### Crystals that contain indium, calculated density and volume per atom

The table lists the density and volume per atom of 12 crystals that contain indium, calculated with MACE-MPA-0 in MACE. The column of mean atomic mass is derived from the formula alone.

```
crystal      structure  density (g/cm³)  mean atomic mass (u)  volume per atom (Å³)
ZnInCdPt          P4mm           10.789                 121.9                 18.77
LiIn2Cu3         P-3m1            6.307                  71.2                 18.75
MgZnIn4O8        F-43m            6.089                  48.4                 13.19
ScInO3          Pna2_1            5.660                  41.6                 12.19
ZnIn2Se4        spinel            5.633                  87.3                 25.73
GaInCu2Se4        Ama2            5.415                  78.4                 24.05
In3Sb2As          Imm2            5.406                 110.5                 33.94
Ga6InSb5P2         R3m            5.107                  86.0                 27.96
NaInTe2         I4/mcm            5.033                  98.3                 32.41
AlGa5In2As8         Cm            4.980                  75.3                 25.10
YIn3As2Br6        Fmmm            4.683                  88.6                 31.40
Cs2InAuBr6      I4/mmm            4.521                 105.7                 38.83
```

The volume per atom tends to be smaller where the density is higher. An exception: the density of ZnInCdPt is higher than that of ScInO3 (10.789 g/cm³ against 5.660 g/cm³), but its volume per atom is larger (18.77 Å³ against 12.19 Å³). ZnInCdPt is denser than ScInO3 because its atoms are heavier on average (121.9 u against 41.6 u). This outweighs the larger volume per atom of ZnInCdPt.